Calculated formation energy and volume per atom of crystals that contain aluminium

For 16 crystals that contain aluminium, the formation energy and volume per atom were calculated with PBE, using the unnamed plane-wave code, and the results are collected in the following table. No calculation is needed for the mean atomic mass, which is determined by the formula of each crystal. Calculations of this kind do not show whether all of these crystals can be made, and some of them exist only on paper.

```
crystal	mean atomic mass (u)	formation energy (eV/atom)	volume per atom (Å³)
Al2Ga2InSb5 (R3m)	91.70	-0.1424	31.31
Al2GaTe2S2 (Pm)	63.29	-0.4944	26.73
AlGa7Sb6N2 (R3m)	79.60	0.0936	25.17
Al7GaAu4 (P-43m)	87.21	-0.4108	18.64
Al2Sb6PN7 (Cm)	57.10	0.2295	17.22
Al2Ga2CoAu (R-3m)	74.89	-0.3054	17.18
Al7Cu4Ir (Pmmm)	52.94	-0.1919	16.21
AlGa3AsPN2 (Cm)	46.26	-0.3312	16.10
Al5NiCu4 (Cm)	44.78	-0.3157	13.86
Al5Cu3Ru2 (P4/mmm)	52.77	-0.4218	13.48
Al2Ga3Co5 (R-3m)	55.78	-0.3920	11.80
LaLuSc2Al4O12 (C2/m)	35.19	-3.1489	11.55
Sc2AlGaB2N6 (Cm)	24.36	-0.9313	10.31
Al4O5 (Cmcm)	20.88	-2.4230	9.91
Al2GaBN4 (Pm)	23.82	-0.8927	9.67
AlWN2 (Cm)	59.71	-0.4749	9.64
```

Crystals with a higher mean atomic mass are generally found to have a larger volume per atom as well, although the trend is not followed in every case. Exceptions do occur. For AlWN2, a mean atomic mass of 59.71 u is found together with a volume per atom of 9.64 Å³, and for Al5NiCu4, a mean atomic mass of 44.78 u together with a volume per atom of 13.86 Å³. Thus AlWN2 has the higher mean atomic mass, but its volume per atom is smaller. The volume per atom ranges from 9.64 Å³ for AlWN2 to 31.31 Å³ for Al2Ga2InSb5.